## Effective hole mass and minimum direct gap for a set of crystals that contain silicon

The effective hole mass and minimum direct gap of 11 crystals that contain silicon are listed below. They were computed with GPAW, using GLLB-SC. Before these calculations, the structures were relaxed with PBEsol.

```
crystal          hole mass (mₑ)  minimum direct gap (eV)
SiGe5C6 (P31m)             0.50                    1.208
Si9Ge (I-4)                0.23                    1.665
Si4GeC5 (I-4)              0.50                    3.201
Si4SnC5 (I-4)              0.50                    3.352
Si4PbC5 (I-4)              0.54                    3.716
Ge2SiN4 (R3m)              0.95                    3.732
Hf2SiN4 (Cc)               2.24                    4.290
Hf3Si3N8 (R3)              1.84                    4.922
Si3N4 (P31c)               1.49                    7.423
ZrHfSi2O8 (I-4)            1.46                    7.770
KAlSiO4 (P6_3)             2.67                    8.716
```

The effective hole mass is largest for KAlSiO4, with 2.67 mₑ. It is smallest for Si9Ge, with 0.23 mₑ. Most crystals with a larger effective hole mass also have a larger minimum direct gap. The rule is not strict. Hf2SiN4 and ZrHfSi2O8 go against this tendency. The effective hole mass of Hf2SiN4 is larger, 2.24 mₑ against 1.46 mₑ. Yet its minimum direct gap is smaller, 4.290 eV against 7.770 eV. The 4 crystals that contain carbon have a mean effective hole mass of 0.51 mₑ. For the others, the mean is 1.55 mₑ.